This table collects calculated values for 8 point defects in crystals that contain chromium. The properties shown are maximum atomic spin moment and gap between filled and empty levels, and every value comes from LAK calculations in VASP. Before these calculations, the crystal structures had been relaxed with PBEsol.

| crystal | crystal structure | defect | max. spin moment of an atom (μB) | gap between filled and empty levels (eV) |
|---|---|---|---|---|
| NaCrSe2 | R-3m | 14.3% Pt | 3.10 | 0.00 |
| CrAgS2 | R3m | S vacancy (6-fold site), −2% biaxial strain in the (0001) plane, cell of 27 atoms | 3.07 | 0.92 |
| MgCr2O4 | I4_1/amd | Zn-doped, cell of 28 atoms | 2.83 | 2.75 |
| CrAuS2 | R-3m | Cr-on-Au antisite, cell of 32 atoms | 4.13 | 0.48 |
| CrGeTe3 | – | Sb-doped, sheet, cell of 30 atoms | 3.20 | 0.30 |
| CuCrO2 | C2/m | Cr-on-Cu antisite, cell of 32 atoms | 3.96 | 1.10 |
| Cr2CdS4 | spinel | 25% Co | 3.00 | 1.23 |
| MnCr2O4 | spinel | Bi-doped, cell of 28 atoms | 4.37 | 0.00 |

Among these crystals, the maximum atomic spin moment is largest for Bi-doped MnCr2O4, where it reaches 4.37 μB. It is smallest for Zn-doped MgCr2O4, at 2.83 μB. Comparing any two crystals in the table, the one with the larger maximum atomic spin moment will usually have the smaller gap between filled and empty levels. This is a general pattern rather than a rule without exceptions. The Cr-on-Au antisite in CrAuS2 does not follow this pattern. Its maximum atomic spin moment of 4.13 μB is larger than the 3.10 μB of NaCrSe2 with 14.3% Pt, yet its gap between filled and empty levels, 0.48 eV, is larger than that of NaCrSe2 with 14.3% Pt (0.00 eV).